## Crystals of space group P-43m and their calculated band gaps

FLEUR calculations at the PBEsol level were carried out for 11 crystals of space group P-43m, and the resulting band gaps are tabulated below. Structural relaxation was carried out in advance with PBE. The mean atomic mass is not a result of the calculations but follows directly from the formula.

```
crystal   band gap (eV)  mean atomic mass (u)
SiGe4Sn3           0.00                    84
Y3GaN4             0.36                    49
Al3InSb4           0.72                    85
Al3InAs4           1.07                    62
Zn4SeS3            1.60                    55
Al3InP4            1.67                    40
Sc3InN4            2.09                    38
GeC7               2.25                    20
Al3InN4            2.33                    31
Be4Se3S            2.46                    38
Na3LiBr4           4.15                    49
```

Crystals with a larger band gap tend to have a lower mean atomic mass. An exception is formed by Na3LiBr4 and Sc3InN4: the band gap of Na3LiBr4 (4.15 eV) is larger than that of Sc3InN4 (2.09 eV), yet its mean atomic mass (49 u) is higher than that of Sc3InN4 (38 u). The largest band gap in the table is found for Na3LiBr4 (4.15 eV), the smallest for SiGe4Sn3 (0.00 eV). Along Al3InN4 2.33 eV, Al3InP4 1.67 eV, Al3InAs4 1.07 eV, Al3InSb4 0.72 eV, where only one element changes down a group of the periodic table, the band gap decreases steadily.